### Distance to the site's neighbours, change in volume per atom and maximum gap near the Fermi level across point defects in crystals that contain nitrogen

What we had here were 6 point defects in crystals that contain nitrogen, and for each of them we calculated the distance to the site's neighbours, change in volume per atom and maximum gap near the Fermi level with PBEsol, using VASP.

```
crystal   crystal structure                      defect  mean distance to neighbours (Å)  change in volume (%)  max. gap near the Fermi level (eV)
SiGeN2O                  Cm   F-doped, cell of 30 atoms                             1.82                 1.823                                 3.3
Al2Ga3N5              I-4m2                      10% Zn                             2.01                 0.505                                 2.4
AlGa2N3              Cmc2_1                     5.56% O                             1.99                 1.179                                 2.3
Si3N4                 I-43d  Se-doped, cell of 28 atoms                             2.24                 5.950                                 2.1
Sc3InN4                P2/c                    8.33% Ca                             2.33                 1.502                                 1.1
Sc3Al2N5               R-3m                    16.7% Zn                             2.21                 1.158                                 0.4
```

For change in volume per atom, the range ran from 0.505 % for Al2Ga3N5 with 10% Zn up to 5.950 % for Se-doped Si3N4. Put side by side, change in volume per atom and distance to the site's neighbours showed no clear relation for these crystals. Among the 3 crystals that contain aluminium, the average change in volume per atom was 0.947 %, against 3.092 % among all the others.